Mean nearest-neighbour distance and density of crystals that contain hafnium: calculated values

For 11 crystals that contain hafnium, the mean nearest-neighbour distance and density were calculated with AM05 using SIESTA, and the values are given below. It should be kept in mind that the mean atomic mass is given by the formula alone.

<table>
<tr><th>crystal</th><th>structure</th><th>mean nearest-neighbour distance (Å)</th><th>density (g/cm³)</th><th>mean atomic mass (u)</th></tr>
<tr><td>Hf2Au</td><td>I4/mmm</td><td>2.93</td><td>15.606</td><td>185</td></tr>
<tr><td>HfTaSi</td><td>Pnma</td><td>2.62</td><td>12.489</td><td>129</td></tr>
<tr><td>HfSi2</td><td>Fddd</td><td>2.62</td><td>8.313</td><td>78</td></tr>
<tr><td>HfVSi2</td><td>Pmn2_1</td><td>2.48</td><td>8.039</td><td>71</td></tr>
<tr><td>HfCo4Mo</td><td>F-43m</td><td>2.48</td><td>11.573</td><td>85</td></tr>
<tr><td>HfSn3F10</td><td>Pmmm</td><td>2.30</td><td>6.444</td><td>52</td></tr>
<tr><td>ZrHf5N6</td><td>C2/m</td><td>2.24</td><td>12.867</td><td>89</td></tr>
<tr><td>Zr3Hf2TaN6</td><td>P3m1</td><td>2.24</td><td>10.847</td><td>75</td></tr>
<tr><td>Hf2Ti2CN</td><td>I-4m2</td><td>2.15</td><td>9.308</td><td>80</td></tr>
<tr><td>ZrHf2TiO8</td><td>Amm2</td><td>2.00</td><td>8.042</td><td>52</td></tr>
<tr><td>HfTiO4</td><td>P2/c</td><td>1.95</td><td>6.357</td><td>48</td></tr>
</table>

Where the mean atomic mass is higher, the mean nearest-neighbour distance is mostly larger too. Against the trend, a higher mean atomic mass is found for ZrHf5N6 than for HfSi2 (89 u and 78 u), whereas the mean nearest-neighbour distance of ZrHf5N6 is smaller: 2.24 Å, compared with 2.62 Å. Hf2Ti2CN and HfVSi2 also depart from the tendency. Although a higher mean atomic mass is obtained for Hf2Ti2CN (80 u, compared with 71 u for HfVSi2), its mean nearest-neighbour distance of 2.15 Å is smaller than the 2.48 Å found for HfVSi2. The smallest mean nearest-neighbour distance was calculated for HfTiO4 and the largest for Hf2Au, with values of 1.95 Å and 2.93 Å respectively.